### Crystals of space group C222: longitudinal speed of sound, transverse speed of sound and Young's modulus

This table gives longitudinal speed of sound, transverse speed of sound and Young's modulus for 12 crystals of space group C222. Calculations done in MACE 0.3.16 at the MACE-MPA-0 level.

```
crystal      longitudinal speed of sound (km/s)  transverse speed of sound (km/s)  Young's modulus (GPa)
Ti2TaSi4Ge2                                 7.1                              4.22                  291.7
ZrV2Si6                                     8.3                              4.96                  287.4
Ti2NbSi4Ge2                                 7.7                              4.56                  284.9
Ti2VSi4Ge2                                  7.6                              4.62                  271.6
TiV2WGe8                                    5.9                              3.50                  251.1
Cr8CN3                                      7.0                              3.58                  230.1
Ti3SnO8                                     7.4                              3.45                  141.1
Hf2TiRuO8                                   5.8                              2.75                  135.3
TiSn3O8                                     6.2                              3.02                  133.6
ScNb2AlO8                                   7.1                              3.33                  125.2
Si3Sn9O16                                   4.2                              2.08                   65.1
CoCuSn8                                     3.2                              1.52                   47.3
```

Where the Young's modulus is higher, the transverse speed of sound is mostly higher as well. Not all pairs follow. For Ti2TaSi4Ge2, Young's modulus is 291.7 GPa and transverse speed of sound is 4.22 km/s. For Ti2VSi4Ge2, Young's modulus is 271.6 GPa and transverse speed of sound is 4.62 km/s. So the higher Young's modulus comes with the lower transverse speed of sound here. Average Young's modulus: 96.8 GPa over the 4 crystals that contain tin, 234.7 GPa over all others. Series with one element swapped down its group: Ti2VSi4Ge2 271.6 GPa, Ti2NbSi4Ge2 284.9 GPa, Ti2TaSi4Ge2 291.7 GPa. Each step raises Young's modulus. Ti2TaSi4Ge2 has the highest Young's modulus in the table, 291.7 GPa. CoCuSn8 has the lowest, 47.3 GPa. Some of these crystals exist only on paper. Whether all of them can be made is not shown by these calculations.